### Point defects in crystals that contain cadmium compared by maximum gap near the Fermi level and maximum atomic spin moment

For 11 point defects in crystals that contain cadmium, the maximum gap near the Fermi level and maximum atomic spin moment shown below come from calculations with PBEsol, run in SIESTA. Structural relaxation was done beforehand, with PBE.

```
crystal    crystal structure                                                               defect  max. gap near the Fermi level (eV)  max. spin moment of an atom (μB)
Ga2CdTe4                 I-4                    Te-on-Ga antisite (site 2 of 2), cell of 35 atoms                                0.53                               0.4
MgCdSn2O6                 R3                                           Cu-doped, cell of 40 atoms                                0.50                               0.6
CdS                 wurtzite                                           Mn-doped, cell of 36 atoms                                0.90                               4.5
CdPtF6                   R-3                                           Ga-doped, cell of 32 atoms                                0.53                               0.7
MnCd2S3                 P3m1                                           Se-doped, cell of 24 atoms                                0.48                               4.6
CdBr2                      –                                  Cd vacancy, sheet, cell of 35 atoms                                3.36                               0.2
Ga2CdO4               spinel                                         Ga vacancy, cell of 27 atoms                                1.07                               0.4
MgCdS2                  P3m1                                         Mg vacancy, cell of 35 atoms                                1.87                               0.3
GaInCdO4                Imma                                         In vacancy, cell of 27 atoms                                0.79                               0.4
Lu2CdS4               spinel                                         Cd vacancy, cell of 27 atoms                                1.35                               0.0
LiCdPO4                   C2  Tl-doped, +1.6% biaxial strain in the (110) plane, cell of 35 atoms                                1.95                               0.3
```

As a rule, the maximum gap near the Fermi level falls as the maximum atomic spin moment rises in this table. Mn-doped CdS and the Te-on-Ga antisite in Ga2CdTe4 go against this tendency. Mn-doped CdS has the larger maximum atomic spin moment (4.5 μB against 0.4 μB), yet its maximum gap near the Fermi level is larger than that of the Te-on-Ga antisite in Ga2CdTe4: 0.90 eV compared with 0.53 eV. Likewise, the maximum atomic spin moment of Tl-doped LiCdPO4 is larger than that of the Cd vacancy in Lu2CdS4, 0.3 μB compared with 0.0 μB, and still its maximum gap near the Fermi level is larger: 1.95 eV for Tl-doped LiCdPO4, 1.35 eV for the Cd vacancy in Lu2CdS4. Looking at maximum gap near the Fermi level alone, the Cd vacancy in CdBr2 leads with 3.36 eV, and Se-doped MnCd2S3 trails with 0.48 eV.